This table collects Debye temperature, Young's modulus, Poisson's ratio and effective electron mass for 12 crystals of space group Cmmm, each calculated with PBEsol in VASP 6.6.1.

```
crystal,elastic Debye temperature (K),Young's modulus (GPa),Poisson's ratio,electron mass (mₑ)
YSc2GaN4,664.46,284,0.2576,0.21
YNbO4,546.08,204,0.3134,0.82
YSc2InN4,643.08,296,0.2420,0.28
Rb2Ca2BrCl5,221.58,31,0.2960,0.41
ScAsO4,706.36,268,0.2748,0.33
SiGeSn2O8,658.45,298,0.2798,0.23
Hf2SiGeO8,612.09,322,0.2789,0.41
Sc3InN4,727.19,335,0.2268,0.27
Sc2AlInN4,761.79,352,0.2195,0.27
Li6IBrCl4,314.92,46,0.2429,0.42
ScAlGa2N4,790.88,370,0.2312,0.21
HfSnO4,497.80,252,0.2986,0.33
```

On the whole, effective electron mass runs against Debye temperature: where the Debye temperature is higher, the effective electron mass tends to be smaller. Compare Sc2AlInN4 with YSc2GaN4. Sc2AlInN4 has the higher Debye temperature, 761.79 K against 664.46 K, and still its effective electron mass of 0.27 mₑ is larger than the 0.21 mₑ of YSc2GaN4. The mean effective electron mass is 0.26 mₑ among the 6 crystals that contain scandium and 0.44 mₑ among the others.